Calculated lattice parameter a, maximum zone-centre phonon frequency without LO shift and band gap of crystals with the half-Heusler structure

Below, the lattice parameter a, maximum zone-centre phonon frequency without LO shift and band gap are listed for 10 crystals with the half-Heusler structure. These values were obtained from calculations with LDA in SIESTA.

| crystal | a (Å) | max. phonon at Γ, no LO shift (cm⁻¹) | band gap (eV) |
|---|---|---|---|
| InIrP | 6.02 | 191.6 | 0.00 |
| ScNiBi | 6.11 | 224.3 | 0.24 |
| ScNiAs | 5.71 | 275.7 | 0.53 |
| TiPdGe | 5.85 | 260.4 | 0.70 |
| HfNiSi | 5.68 | 321.8 | 0.80 |
| LiZnN | 4.81 | 521.4 | 0.99 |
| ZrCoBi | 6.10 | 228.3 | 1.04 |
| ZrCoSb | 5.99 | 245.4 | 1.11 |
| ZrCoAs | 5.74 | 262.5 | 1.25 |
| ZrCoP | 5.61 | 308.7 | 1.32 |

Where the lattice parameter a is larger, the maximum zone-centre phonon frequency without LO shift is mostly lower. An exception is seen with ScNiBi and InIrP: ScNiBi has the larger lattice parameter a (6.11 Å against 6.02 Å), yet its maximum zone-centre phonon frequency without LO shift (224.3 cm⁻¹) is higher than that of InIrP (191.6 cm⁻¹).

When one element is exchanged for heavier members of the same group, as in ZrCoP 5.61 Å, ZrCoAs 5.74 Å, ZrCoSb 5.99 Å, ZrCoBi 6.10 Å, the lattice parameter a rises at each step. Of all crystals listed, ScNiBi has the largest lattice parameter a, at 6.11 Å, and LiZnN the smallest, at 4.81 Å.